## Comparing crystals of space group R3m by density and volume per atom

For 6 crystals of space group R3m, we calculated the density and volume per atom with PET-OMat-S, using UPET 0.3.1, and gathered the results in the table. The average atomic mass comes from the chemical formula rather than from the calculations.

| crystal | density (g/cm³) | mean atomic mass (u) | volume per atom (Å³) |
|---|---|---|---|
| HfTiPb2O6 | 8.965 | 73.7 | 13.65 |
| TiTaVC2 | 8.585 | 60.8 | 11.75 |
| Ge4PbC5 | 6.887 | 55.8 | 13.45 |
| Al3GaBAs5 | 4.098 | 53.6 | 21.72 |
| ZnAlPS | 3.143 | 38.8 | 20.53 |
| SrLi4TeC | 3.350 | 36.4 | 18.06 |

- Of all the crystals here, Al3GaBAs5 has the largest volume per atom (21.72 Å³) and TiTaVC2 the smallest (11.75 Å³).
- Here density and volume per atom pull in opposite directions. Where the density is higher, the volume per atom is usually smaller.
- Compare HfTiPb2O6 with TiTaVC2. HfTiPb2O6 has a higher density, 8.965 g/cm³ against 8.585 g/cm³, and still its volume per atom, at 13.65 Å³, is larger than that of TiTaVC2, at 11.75 Å³.
- The heavier atoms of HfTiPb2O6 settle the comparison with TiTaVC2. They average 73.7 u, while those of TiTaVC2 average 60.8 u. Because density equals mean atomic mass over volume per atom, this outweighs the larger volume per atom of HfTiPb2O6, and HfTiPb2O6 is the denser crystal.
- Among the 3 crystals that contain carbon, the mean volume per atom is 14.42 Å³. The remaining crystals average 18.63 Å³.